Table of minimum direct gaps for a set of crystals of three elements

Using SIESTA 5.4.2 with optB88-vdW, we computed the minimum direct gaps for a set of 10 crystals of three elements, listed in the table that follows. The crystal structures were relaxed beforehand with rev-vdW-DF2. Unlike the other columns, the mean atomic mass is taken straight from the formula.

\begin{tabular}{lrrr}
\hline
crystal & structure & mean atomic mass (u) & minimum direct gap (eV) \\
\hline
AlB2N3 & P6\_3/mmc & 15.1 & 2.3 \\
AlBN2 & Amm2 & 16.5 & 3.4 \\
Al2PN & P-6m2 & 24.7 & 0.9 \\
NiPS3 & C2/m & 37.2 & 0.7 \\
Ga7InN8 & Cmm2 & 44.7 & 1.0 \\
Mo2SeS3 & P2\_1/m & 61.2 & 1.4 \\
Ge2SeS & P2\_1/m & 64.1 & 1.1 \\
WMoS4 & P-6m2 & 68.0 & 1.5 \\
Pb3SO6 & P2\_1/m & 75.0 & 2.9 \\
W3MoSe8 & Pmm2 & 106.6 & 1.2 \\
\hline
\end{tabular}

There is no clear link between the mean atomic mass and the minimum direct gap in these results. The minimum direct gap spans from 0.7 eV for NiPS3 up to 3.4 eV for AlBN2.